For 12 crystals of space group I4/mmm, the net spin moments per atom listed in the table are results of calculations carried out with CP2K at the PBE level. Only the mean atomic mass is independent of the calculations, being determined by the formula alone.

| crystal | net moment per atom (μB) | mean atomic mass (u) |
|---|---|---|
| Sr2MnO4 | 0.00 | 42.02 |
| CrN | 0.00 | 33.00 |
| Ni | 0.00 | 58.69 |
| SrCo2P2 | 0.17 | 53.49 |
| Ba2RuO4 | 0.23 | 62.82 |
| Na2NiO2 | 0.40 | 27.33 |
| K2NiO2 | 0.40 | 33.78 |
| Rb2NiO2 | 0.40 | 52.33 |
| Sr2FeO4 | 0.51 | 42.15 |
| Sr3Fe2O6 | 0.80 | 42.78 |
| Mn2Bi2Se2O3 | 1.02 | 81.53 |
| Fe2Ni | 1.96 | 56.79 |

Within this table, the net spin moment per atom and the mean atomic mass show no clear relation to each other. Those 3 crystals in the table that contain iron show a mean net spin moment per atom of 1.09 μB, the rest one of 0.29 μB.